### Calculated band gap, density and mean nearest-neighbour distance for crystals of space group C2/m that contain oxygen

The table covers 9 crystals of space group C2/m that contain oxygen. For each one it lists the band gap, density and mean nearest-neighbour distance, as calculated in VASP with rev-vdW-DF2.

| crystal | band gap (eV) | density (g/cm³) | mean nearest-neighbour distance (Å) |
|---|---|---|---|
| Sn2OF2 | 2.44 | 5.184 | 2.136 |
| Ge2OF2 | 3.25 | 4.076 | 1.937 |
| Sb2AsO2 | 0.00 | 5.844 | 2.128 |
| Mn2CN2O2 | 0.00 | 4.217 | 1.593 |
| Pb2OF2 | 2.87 | 7.624 | 2.253 |
| HfMo2O8 | 3.02 | 5.069 | 1.797 |
| Al2O3 | 4.61 | 3.553 | 1.797 |
| MnBiO3 | 0.00 | 7.224 | 1.950 |
| PdH12N6O4 | 0.00 | 2.210 | 1.129 |

Going down a group in Ge2OF2 3.25 eV, Sn2OF2 2.44 eV, Pb2OF2 2.87 eV does not give a steady trend in the band gap. If you look for a link between band gap and density in these data, you will not find a clear one. If we split the table, the 3 crystals that contain fluorine average 2.85 eV in band gap, and the rest average 1.27 eV.